Calculated density, mean nearest-neighbour distance and net spin moment per atom: crystals that contain oxygen

For 9 crystals that contain oxygen, we calculated the density, mean nearest-neighbour distance and net spin moment per atom with PBE, using SIESTA 5.4.2. The results are collected in the table.

```
crystal             density (g/cm³)  mean nearest-neighbour distance (Å)  net moment per atom (μB)
V2MnCdO7 (C2)                 4.204                               1.8080                      0.45
Li3Ni3CuO8 (R-3m)             4.641                               1.9709                      0.26
MgCoO2 (Pmn2_1)               3.931                               1.9863                      0.75
TiTaO4 (I4_1md)               7.066                               1.9985                      0.17
VIr3O6 (R3)                  10.931                               2.0447                      0.20
NaLiNi4O6 (P-3m1)             5.329                               2.0459                      0.50
Sr2HfRuO6 (P4/mcc)            6.927                               2.1437                      0.20
NbRuPb2O6 (P4/mmm)            8.850                               2.1517                      0.11
Ba2NbFeO6 (P4/mmm)            6.243                               2.1662                      0.43
```

On the whole, the net spin moment per atom falls as the density rises: where the density is higher, the net spin moment per atom is mostly smaller. One exception is VIr3O6, whose density of 10.931 g/cm³ is higher than the 7.066 g/cm³ of TiTaO4, whilst its net spin moment per atom, 0.20 μB, is larger than 0.17 μB. The density ranges from 3.931 g/cm³ for MgCoO2 to 10.931 g/cm³ for VIr3O6. As a rule, PBE gives slightly too large volumes and hence slightly too low densities.